## Crystals of space group Cmcm and their calculated maximum zone-centre phonon frequency without LO shift and Young's modulus

The maximum zone-centre phonon frequency without LO shift and Young's modulus of 7 crystals of space group Cmcm were calculated with PET-OMat-S, using UPET 0.3.1, and are collected in the table.

| crystal | max. phonon at Γ, no LO shift (cm⁻¹) | Young's modulus (GPa) |
|---|---|---|
| NiMoO4 | 878.7 | 101 |
| CoHS2 | 1119.2 | 93 |
| Li2CuP | 423.3 | 66 |
| K4Bi3 | 122.7 | 19 |
| BaCu2S3 | 307.3 | 31 |
| K4Sb3 | 162.9 | 22 |
| K4As3 | 237.4 | 26 |

The Young's modulus of NiMoO4, 101 GPa, is the highest Young's modulus in the set. At the other end lies K4Bi3, with 19 GPa. Crystals with a higher maximum zone-centre phonon frequency without LO shift tend to have a higher Young's modulus. Comparing CoHS2 with NiMoO4 gives a counterexample. The maximum zone-centre phonon frequency without LO shift of CoHS2 (1119.2 cm⁻¹) exceeds that of NiMoO4 (878.7 cm⁻¹), while the Young's modulus of CoHS2 (93 GPa) is lower than that of NiMoO4 (101 GPa). The 3 crystals that contain potassium have a mean Young's modulus of 22 GPa, the others one of 73 GPa. Along K4As3 26 GPa, K4Sb3 22 GPa, K4Bi3 19 GPa, where one element descends its group in the periodic table, every step lowers the Young's modulus.